**Results for crystals that contain carbon: formation energy, mean nearest-neighbour distance and density**

Calculations with RPBE in GPAW 26.7.0 have given us the formation energy, mean nearest-neighbour distance and density of 11 crystals that contain carbon, which are set out in the table below.

```
crystal           formation energy (eV/atom)  mean nearest-neighbour distance (Å)  density (g/cm³)
Si5C (P3m1)                             0.27                               2.1544            2.429
SiC (P6_3mc)                           -0.24                               1.9069            3.109
CO2 (P3_121)                           -0.56                               1.4130            3.218
Si5SnC6 (P31m)                         -0.04                               1.9282            3.968
MgNi3C (Pm-3m)                         -0.15                               2.0845            6.180
NbC (P6_3/mmc)                         -0.50                               2.1507            6.524
TaSiC2 (P3m1)                          -0.01                               1.9826            7.655
Ru4Si3C (R3)                           -0.18                               2.2158            8.018
YRe2SiC (Cmcm)                         -0.48                               2.2161           10.483
TiTa2C3 (I4/mmm)                       -0.77                               2.1934           11.130
HfTa3C4 (Pm-3m)                        -0.74                               2.2696           13.659
```

Of all the entries, HfTa3C4 shows the highest density, namely 13.659 g/cm³, and Si5C the lowest, namely 2.429 g/cm³. In most cases, the crystals whose density is higher are also those whose mean nearest-neighbour distance is larger.

This tendency does not hold everywhere. Si5SnC6 has a higher density than Si5C (3.968 g/cm³ against 2.429 g/cm³), yet its mean nearest-neighbour distance of 1.9282 Å is smaller than the 2.1544 Å of Si5C. The 3 crystals that contain tantalum have a mean density of 10.815 g/cm³, against 5.491 g/cm³ for the remaining ones.